These are calculated values, not measured ones: maximum atomic spin moment and gap between filled and empty levels for 9 point defects in crystals that contain manganese, computed with HSE06 using the unnamed code. The crystal structures were relaxed with PBE beforehand, and these calculations use those geometries.

```
crystal	crystal structure	defect	max. spin moment of an atom (μB)	gap between filled and empty levels (eV)
Ba2MnO3	C2/c	Cr-doped, cell of 24 atoms	3.9	2.1
V2Mn2O7	C2/m	O vacancy (2-fold site), cell of 32 atoms	4.0	1.3
MnAlO3	P-1	Al vacancy, cell of 29 atoms	3.2	2.0
Li2MgMn3O8	R-3m	Fe-doped, cell of 28 atoms	2.7	3.1
Mn2NiO3	P-3m1	O interstitial, cell of 49 atoms	4.2	2.0
Mn5O8	C2/m	W-doped, cell of 26 atoms	3.9	1.0
NaMnO2	P2/c	Zn-doped, cell of 32 atoms	3.3	1.6
Mn3O4	I4_1/amd	O interstitial, cell of 29 atoms	4.1	0.7
MnS	Cmc2_1	Se-doped, cell of 32 atoms	4.2	3.6
```

Se-doped MnS has the largest gap between filled and empty levels in the table at 3.6 eV, and the O interstitial in Mn3O4 the smallest gap between filled and empty levels at 0.7 eV. The maximum atomic spin moment does not follow the gap between filled and empty levels in any clear way across these crystals.